# Degree of spin polarisation near the Fermi level, net spin moment per atom and formation energy in a set of crystals of space group P4/mmm

The table lists 8 crystals of space group P4/mmm. For each, it gives the degree of spin polarisation near the Fermi level, net spin moment per atom and formation energy. All values were calculated with WC in SIESTA 5.4.2.

| crystal | degree of spin polarisation (%) | net moment per atom (μB) | formation energy (eV/atom) |
|---|---|---|---|
| TiCrPb2O6 | 100 | 0.20 | -2.0913 |
| TiMnPb2O6 | 93 | 0.30 | -2.0262 |
| VTeF2 | 76 | 0.32 | -1.8943 |
| CoSi | 16 | 0.23 | -0.4980 |
| CoPt | 64 | 1.11 | -0.0678 |
| FeCo3 | 66 | 1.85 | 0.0296 |
| FeCu | 34 | 1.27 | 0.0845 |
| CoAg | 74 | 0.90 | 0.5068 |

Among these crystals, CoAg has the highest formation energy. TiCrPb2O6 has the lowest one. A larger net spin moment per atom mostly goes with a higher formation energy. The link is not strict. FeCo3 and CoAg break this trend. FeCo3 has the larger net spin moment per atom of the two, 1.85 μB against 0.90 μB. Yet its formation energy is lower: 0.0296 eV/atom against 0.5068 eV/atom. Group the crystals by whether they contain cobalt. The 4 that do average -0.0073 eV/atom in formation energy. The others average -1.4818 eV/atom.